Crystals of space group R3 that contain oxygen: mean nearest-neighbour distance, maximum zone-centre phonon frequency without LO shift and Poisson's ratio

Calculated values of mean nearest-neighbour distance, maximum zone-centre phonon frequency without LO shift and Poisson's ratio are reported here for 8 crystals of space group R3 that contain oxygen. All calculations used MACE-MPA-0 as implemented in MACE 0.3.16.

| crystal | mean nearest-neighbour distance (Å) | max. phonon at Γ, no LO shift (cm⁻¹) | Poisson's ratio |
|---|---|---|---|
| LiHgAs3O6 | 1.8455 | 779.6 | 0.34 |
| Mg2SiSnO6 | 1.8929 | 679.4 | 0.26 |
| KHgAs3O6 | 1.9015 | 764.4 | 0.41 |
| ZnCuGe2O6 | 1.9236 | 634.3 | 0.32 |
| Nb2GeO6 | 1.9244 | 902.0 | 0.25 |
| AlFeBi2O6 | 2.0230 | 616.3 | 0.30 |
| ZnSnBi2O6 | 2.1072 | 565.6 | 0.41 |
| LaRuBi2O6 | 2.1650 | 534.2 | 0.41 |

A larger mean nearest-neighbour distance mostly goes with a lower maximum zone-centre phonon frequency without LO shift in this table. Compared with Mg2SiSnO6, Nb2GeO6 has a larger mean nearest-neighbour distance (1.9244 Å against 1.8929 Å) but a higher maximum zone-centre phonon frequency without LO shift (902.0 cm⁻¹ against 679.4 cm⁻¹), contrary to the tendency.

LaRuBi2O6 has the largest mean nearest-neighbour distance, at 2.1650 Å. LiHgAs3O6 has the smallest, at 1.8455 Å. ZnCuGe2O6 and Nb2GeO6 are nearly matched in mean nearest-neighbour distance, at 1.9236 Å and 1.9244 Å. Their maximum zone-centre phonon frequency without LO shift values, 634.3 cm⁻¹ and 902.0 cm⁻¹, are not.